Below are 14 crystals of three elements. The densities of states near the Fermi level shown for them are PBE results from CP2K. One point on the geometry. The structures come from an earlier relaxation with rev-vdW-DF2. The mean atomic mass is given by the composition. The calculations do not produce it.

```
crystal  structure  mean atomic mass (u)  DOS within 0.2 eV of the Fermi level (states/eV per atom)
ReSnTe4       P2/m                135.89                                                      0.471
W4PCl         P4mm                133.63                                                      0.683
TiPbTe3        R3m                127.57                                                      0.540
CrWTe4       P-6m2                124.37                                                      0.372
HfWSe4        P3m1                113.04                                                      0.298
GeSnTe2       P4mm                111.63                                                      0.438
ZrTiTe4       P2/m                108.25                                                      0.364
InAgSi        I4mm                 83.59                                                      0.424
TaWO4        P-6m2                 71.46                                                      0.489
InCuSi        I4mm                 68.82                                                      0.408
InNiSi        I4mm                 67.20                                                      0.538
CuSn3O4       P4mm                 60.46                                                      0.205
PTeF         P-6m2                 59.19                                                      0.431
CrRuCl6         R3                 45.72                                                      0.792
```

Does the density of states near the Fermi level follow the mean atomic mass? In this table, not in any clear way. CrRuCl6 has the highest density of states near the Fermi level here, 0.792 states/eV per atom. CuSn3O4 has the lowest, 0.205 states/eV per atom.